We start from a table of 9 crystals that contain germanium. For each one it gives the Young's modulus, lattice thermal conductivity at 300 K and volume per atom, as calculated with PBEsol in VASP.

| crystal | structure | Young's modulus (GPa) | lattice thermal conductivity at 300 K (W/(m K)) | volume per atom (Å³) |
|---|---|---|---|---|
| SiGeO4 | Pmmm | 409 | 36.0 | 8.6 |
| GeSnO4 | Cmmm | 271 | 29.9 | 10.8 |
| ZnGeN2 | I-42d | 250 | 64.0 | 11.3 |
| Si7Ge | I-42m | 149 | 48.9 | 20.4 |
| Si7Ge | P-4m2 | 149 | 53.0 | 20.4 |
| Si7Ge | Pmm2 | 149 | 51.3 | 20.4 |
| Sr6GeO8 | Fm-3m | 144 | 4.2 | 16.6 |
| GeO2 | P3_221 | 62 | 6.1 | 13.6 |
| GeSe2 | I-42d | 28 | 1.9 | 26.8 |

In this set, no crystal has a Young's modulus above that of SiGeO4 (409 GPa), and none has one below that of GeSe2 (28 GPa). Here the Young's modulus and the volume per atom tend to move in opposite directions. A case that runs against it is Si7Ge (I-42m), whose Young's modulus of 149 GPa exceeds the 62 GPa of GeO2, while its volume per atom of 20.4 Å³ is larger than the value for GeO2, 13.6 Å³.